# Table of calculated mean nearest-neighbour distance, band gap, electron affinity and ionisation energy for sheets that contain bromine

This section reports calculated mean nearest-neighbour distance, band gap, electron affinity and ionisation energy for 13 sheets that contain bromine. All values were obtained with PBE as implemented in GPAW.

| crystal | mean nearest-neighbour distance (Å) | band gap (eV) | electron affinity (eV) | ionisation energy (eV) |
|---|---|---|---|---|
| TiBrN | 2.22 | 0.6 | 5.7 | 6.3 |
| GeSnBrN | 2.23 | 0.9 | 4.5 | 5.3 |
| MgSnI4Br2 | 2.79 | 1.3 | 5.3 | 6.6 |
| ZrBrN | 2.36 | 1.8 | 4.7 | 6.5 |
| SnPbI2Br2 | 3.11 | 2.0 | 4.2 | 6.2 |
| MgSnBr6 | 2.66 | 2.1 | 5.2 | 7.3 |
| HfBrN | 2.35 | 2.1 | 4.1 | 6.2 |
| MgCdHg2Br8 | 2.77 | 2.2 | 4.8 | 7.0 |
| Cd2SnBr6 | 2.84 | 2.6 | 3.8 | 6.5 |
| Pb3Br4Cl2 | 3.00 | 2.8 | 4.3 | 7.1 |
| Sr3CaCd4Br16 | 2.86 | 3.2 | 4.2 | 7.4 |
| Zn2Br3Cl | 2.58 | 3.5 | 3.5 | 7.1 |
| Mg2Br3Cl | 2.63 | 4.8 | 2.6 | 7.4 |

In general, the electron affinity is smaller where the band gap is larger, with some exceptions. One departure from the trend concerns MgSnBr6 and GeSnBrN. With a band gap of 2.1 eV, MgSnBr6 lies above GeSnBrN at 0.9 eV, but its electron affinity, 5.2 eV, is larger than that of GeSnBrN, 4.5 eV. Another exception is found for MgCdHg2Br8 and SnPbI2Br2. Although MgCdHg2Br8 has the larger band gap, at 2.2 eV against 2.0 eV, its electron affinity of 4.8 eV is larger than the 4.2 eV obtained for SnPbI2Br2. At the two ends of the range in band gap are TiBrN, with 0.6 eV, and Mg2Br3Cl, with 4.8 eV. For the 3 crystals that contain chlorine, the band gap averages 3.7 eV. The corresponding figure for the other crystals is 1.9 eV.